# Comparing point defects in crystals that contain tin by distance to the site's neighbours, change in volume per atom and density of states near the Fermi level

Here the calculated distance to the site's neighbours, change in volume per atom and density of states near the Fermi level are shown for 10 point defects in crystals that contain tin. The values come from PBEsol calculations carried out in Quantum ESPRESSO.

```
crystal    crystal structure                      defect  mean distance to neighbours (Å)  change in volume (%)  DOS within 0.4 eV of the Fermi level (states/eV per atom)
Si5Sn                  P-3m1                       10% P                             2.33                −1.018                                                      0.157
TiSnSe                  P3m1                      25% In                             3.19                −0.345                                                      0.614
MgCuSn          half-Heusler  Cd-doped, cell of 24 atoms                             2.68                 0.157                                                      0.317
SnC                     P3m1                     8.33% N                             1.52                 0.266                                                      0.146
Ge5Sn3                Pmc2_1                       5% As                             2.61                 0.491                                                      0.139
Ba2TaSnO6             P4/mmm                     16.7% H                             2.12                 1.411                                                      0.210
CuAu2Sn3            P6_3/mcm                      25% Ag                             2.78                 1.724                                                      0.358
Cu3Ag3Sn2                 Pm                    16.7% Cd                             2.95                 2.220                                                      0.247
Sn                  I4_1/amd                    12.5% Pb                             3.16                 2.232                                                      0.502
GeSn                    P3m1                      25% Bi                             2.82                 5.022                                                      0.353
```

At 0.614 states/eV per atom, the density of states near the Fermi level of TiSnSe with 25% In is the highest in this set, while Ge5Sn3 with 5% As has the lowest density of states near the Fermi level, 0.139 states/eV per atom. As a general tendency, the density of states near the Fermi level and the distance to the site's neighbours rise together: crystals whose density of states near the Fermi level is higher usually have a larger distance to the site's neighbours. One exception is Ba2TaSnO6 with 16.7% H compared with Ge5Sn3 with 5% As: its density of states near the Fermi level is higher, 0.210 states/eV per atom against 0.139 states/eV per atom, but its distance to the site's neighbours of 2.12 Å is smaller than the 2.61 Å of Ge5Sn3 with 5% As. The comparison of CuAu2Sn3 with 25% Ag with Cu3Ag3Sn2 with 16.7% Cd gives a further exception. Although CuAu2Sn3 with 25% Ag reaches a higher density of states near the Fermi level of 0.358 states/eV per atom, compared with 0.247 states/eV per atom for Cu3Ag3Sn2 with 16.7% Cd, its distance to the site's neighbours (2.78 Å) is smaller than that of Cu3Ag3Sn2 with 16.7% Cd (2.95 Å).